# Crystals of two elements: minimum direct gap and volume per atom

Below are 9 crystals of two elements. For each, minimum direct gap and volume per atom were computed with sX-LDA in VASP.

| crystal | structure | minimum direct gap (eV) | volume per atom (Å³) |
|---|---|---|---|
| CdTe | wurtzite | 1.4 | 33.932 |
| InS | P6_3/mmc | 1.1 | 25.621 |
| Y2Se3 | P-3m1 | 2.0 | 25.500 |
| SnS2 | CdI2 type | 2.5 | 22.389 |
| SnS2 | P6_3mc | 2.0 | 22.363 |
| GaS | P6_3/mmc | 2.2 | 21.182 |
| AlS | P6_3/mmc | 2.7 | 21.052 |
| PtS2 | P6_3mc | 1.5 | 18.492 |
| Y2O3 | P-3m1 | 6.1 | 12.790 |

CdTe has the largest volume per atom in the table, 33.932 Å³. Y2O3 has the smallest volume per atom, 12.790 Å³. Sort the rows by minimum direct gap, and the volume per atom mostly falls. One exception is SnS2 (CdI2 type). Its minimum direct gap is larger than that of PtS2, 2.5 eV against 1.5 eV. Yet its volume per atom is larger, 22.389 Å³ against 18.492 Å³. Going down a group gives AlS 21.052 Å³, GaS 21.182 Å³, InS 25.621 Å³. The volume per atom goes up every time.